Below are the isotopically pure lattice thermal conductivity at 300 K and maximum zone-centre phonon frequency without LO shift of 7 crystals of space group Pmm2 that contain antimony. The values are results of r2SCAN calculations carried out with the unnamed plane-wave code.

```
crystal,"lattice thermal conductivity at 300 K, single isotopes (W/(m K))","max. phonon at Γ, no LO shift (cm⁻¹)"
Al6Sb5P,29.32,401.9
Al3InSb4,20.69,330.0
Ga6Sb5P,18.06,337.9
GaIn5SbP5,14.05,334.6
Ga2In2Sb3As,11.89,225.4
GaIn3Sb4,11.74,201.8
In6Sb5P,9.62,295.3
```

- For most crystals in the table, a higher isotopically pure lattice thermal conductivity at 300 K corresponds to a higher maximum zone-centre phonon frequency without LO shift.
- The trend is broken by Al3InSb4 and Ga6Sb5P. With 20.69 W/(m K), Al3InSb4 has a higher isotopically pure lattice thermal conductivity at 300 K than Ga6Sb5P with 18.06 W/(m K), but the maximum zone-centre phonon frequency without LO shift of Al3InSb4 (330.0 cm⁻¹) is lower than that of Ga6Sb5P (337.9 cm⁻¹).
- The 4 crystals that contain phosphorus have a mean maximum zone-centre phonon frequency without LO shift of 342.4 cm⁻¹. For the others, the mean is 252.4 cm⁻¹.